**Calculated defect formation energy and gap between filled and empty levels for point defects in crystals that contain selenium**

For 16 point defects in crystals that contain selenium we calculated the defect formation energy and gap between filled and empty levels with PBE+D3(BJ) in SIESTA, and the table collects those values.

```
crystal,crystal structure,defect,defect formation energy (eV),gap between filled and empty levels (eV)
Sb4Te5Se,R-3m,"Sb interstitial, cell of 31 atoms",2.94,0.0
Al4TeSeS2,P3m1,"Al vacancy (site 4 of 4), cell of 31 atoms",0.69,0.0
Ga2In2Se3S,P3m1,"Ga vacancy (site 2 of 2), cell of 31 atoms",2.34,0.0
InSbTe2Se,R3m,"Te vacancy (site 2 of 4), cell of 29 atoms",1.68,0.0
Sb2Te2Se,R-3m,"Sb vacancy, cell of 34 atoms",1.81,0.0
BiSeBr,Pnma,"Bi vacancy, cell of 23 atoms",3.08,0.0
SnSe2,CdI2 type,"Se interstitial, cell of 28 atoms",2.69,0.0
ZnPbTeSe,R3m,"Se vacancy, cell of 27 atoms",1.66,0.3
Sn2Se3S,P3m1,"S-on-Sn antisite (next to 6 Se), cell of 24 atoms",1.71,0.4
As2Se3,C2/m,"Se vacancy (site 3 of 3), cell of 29 atoms",1.32,0.5
GaSe,R3m,"Se vacancy (site 1 of 2), cell of 27 atoms",1.54,0.6
Ga2TeSe,Cm,"Te vacancy (site 1 of 3), cell of 35 atoms",2.01,0.7
Ga4Se3S,P3m1,"Se-on-S antisite, cell of 32 atoms",0.33,1.0
Al4SeS3,P3m1,"Se interstitial, cell of 33 atoms",-0.20,1.1
Ga2SeS,P-3m1,"S interstitial, cell of 33 atoms",0.23,1.1
Zn3SeS2,C222_1,"Se-on-S antisite (site 2 of 2), cell of 24 atoms",0.51,1.9
```

Now compare gap between filled and empty levels with defect formation energy: crystals with a larger gap between filled and empty levels mostly have a lower defect formation energy. Not every crystal fits, though. The Te vacancy in Ga2TeSe has a gap between filled and empty levels of 0.7 eV against 0.0 eV for the Al vacancy in Al4TeSeS2, but its defect formation energy, at 2.01 eV, is higher than the 0.69 eV of the Al vacancy in Al4TeSeS2. For the defect formation energy, the 7 crystals that contain sulfur give a mean of 0.80 eV, and all the others a mean of 2.08 eV. For defect formation energy, the two ends are the Bi vacancy in BiSeBr at 3.08 eV and the Se interstitial in Al4SeS3 at -0.20 eV. The energies below are for neutral defects, with atoms exchanged with the pure elements.